# Crystals that contain oxygen: Young's modulus, longitudinal speed of sound, Poisson's ratio and minimum direct gap from calculation

VASP calculations at the PBE level supplied the Young's modulus, longitudinal speed of sound, Poisson's ratio and minimum direct gap of the 15 crystals that contain oxygen collected here. Not all of these crystals are known to be makeable. Calculations like these cannot settle that, and some of the crystals exist only on paper.

```
crystal    structure  Young's modulus (GPa)  longitudinal speed of sound (km/s)  Poisson's ratio  minimum direct gap (eV)
SiO2             R32                   71.8                                7.07             0.32                    5.569
LuYTa2O8          P2                  112.4                                4.00             0.25                    4.436
HfO2        fluorite                  295.0                                6.13             0.30                    3.798
ScGaO3           R32                  203.3                                7.65             0.31                    3.701
Mg4ZnO5         C2/m                  255.3                                8.41             0.22                    3.682
LaGa2BiO6         R3                  164.3                                5.21             0.28                    3.178
MgZnW2O8          P2                  141.8                                5.39             0.33                    3.117
NbInPb2O6       Amm2                   64.0                                3.68             0.36                    2.818
Ga2O3          P-3m1                   39.7                                3.65             0.37                    2.451
CaTiSO2         P3m1                  116.3                                6.95             0.33                    1.927
SrTi2PbO6      Fm-3m                  248.5                                6.81             0.26                    1.884
HfGeO4          Pmmm                  261.3                                6.62             0.28                    0.996
ZrGeO4          Pmmm                  239.9                                7.58             0.29                    0.841
InCuO2      P6_3/mmc                   98.0                                5.24             0.36                    0.600
GaPb2SbO6     P4/mmm                  187.4                                5.21             0.29                    0.578
```

There is no obvious trend linking minimum direct gap to Poisson's ratio among these crystals. GaPb2SbO6 has the smallest minimum direct gap in the set, 0.578 eV, while that of SiO2 is the largest, at 5.569 eV.